The table lists the defect formation energy, maximum shift of a host atom and outward shift of the neighbours of 12 point defects in crystals that contain silicon, calculated with PET-OMat-S in UPET.

| crystal | crystal structure | defect | defect formation energy (eV) | max. shift of a host atom (Å) | mean outward shift of neighbours (Å) |
|---|---|---|---|---|---|
| Si4SnC5 | I-4m2 | Si-on-C antisite (site 3 of 3), cell of 50 atoms | 2.766 | 0.274 | 0.257 |
| Si13Ge | R3m | Ge-on-Si antisite (site 7 of 13), cell of 42 atoms | −0.005 | 0.041 | 0.039 |
| Si4Ge3Sn | P3m1 | Ge-on-Si antisite (next to 1 Ge and 3 Sn), cell of 32 atoms | −0.057 | 0.041 | 0.039 |
| Mn2MoSi | Heusler | Si vacancy, cell of 31 atoms | 3.891 | 0.035 | −0.007 |
| ZrHfTi2Si8 | C222 | Ti vacancy, cell of 35 atoms | 3.912 | 0.103 | −0.013 |
| ZrSi | Cmcm | Si vacancy, cell of 23 atoms | 2.456 | 0.079 | −0.015 |
| SiGe3 | C2/m | Si-on-Ge antisite (site 2 of 2), +0.8% biaxial strain in the (100) plane, cell of 32 atoms | 0.043 | 0.046 | −0.043 |
| Si3Ge | P3m1 | Si vacancy (next to 3 Ge and 1 Si), cell of 35 atoms | 2.860 | 0.243 | −0.198 |
| SiGe5 | R3 | Si vacancy (site 2 of 2), cell of 23 atoms | 2.393 | 0.308 | −0.222 |
| Si2Ge3 | R-3m | Ge vacancy (next to 4 Si), cell of 29 atoms | 3.439 | 0.626 | −0.312 |
| Si5Sn3 | Cmm2 | Sn vacancy (next to 3 Si and 1 Sn), cell of 31 atoms | 2.235 | 0.780 | −0.463 |
| Si2Ge5Sn | P3m1 | Ge vacancy (next to 3 Si and 1 Sn), cell of 31 atoms | 1.335 | 2.234 | −0.549 |

In the table, the largest outward shift of the neighbours belongs to the Si-on-C antisite in Si4SnC5 (0.257 Å) and the smallest outward shift of the neighbours to the Ge vacancy in Si2Ge5Sn (−0.549 Å). The outward shift of the neighbours and the maximum shift of a host atom tend to move in opposite directions across the table. An exception is the Si-on-C antisite in Si4SnC5: its outward shift of the neighbours is larger than that of the Si-on-Ge antisite in SiGe3 (0.257 Å against −0.043 Å), yet its maximum shift of a host atom is larger (0.274 Å against 0.046 Å). Energies are for neutral defects whose atoms are exchanged with the pure elements.